**Films that contain copper compared by density of states near the Fermi level and work function**

For 7 films that contain copper, we calculated the density of states near the Fermi level and work function with PBE+D4, using CP2K, and collect the results here. The structures had been relaxed beforehand with PBEsol.

```
crystal          crystal structure                     film  DOS within 0.2 eV of the Fermi level (states/eV per atom)  work function (eV)
LaCu2(11-20)                P6/mmm                    4.3 Å                                                        1.0               3.572
SrGaCu2(11-20)                R-3m                    8.4 Å                                                        0.7               3.597
Cu4BiAs3S4(001)                  –  11 Å, Bi at the surface                                                        0.4               4.210
CuAg2Sb(100)                Pmn2_1                    9.2 Å                                                        0.2               4.289
AlCu2Ag2(110)                 I4mm                    4.2 Å                                                        0.5               4.557
Al2Cu(101)                  I4/mcm                    5.6 Å                                                        0.3               4.605
CuAsS(001)                    Pnma                    5.4 Å                                                        0.3               4.647
```

Of all entries, LaCu2(11-20) has the highest density of states near the Fermi level, at 1.0 states/eV per atom, and CuAg2Sb(100) the lowest, at 0.2 states/eV per atom. As the density of states near the Fermi level rises, the work function mostly drops, though not in every case. Al2Cu(101) runs against this trend: its density of states near the Fermi level is higher than that of CuAg2Sb(100) (0.3 states/eV per atom against 0.2 states/eV per atom), yet its work function, at 4.605 eV, is larger than the 4.289 eV of CuAg2Sb(100).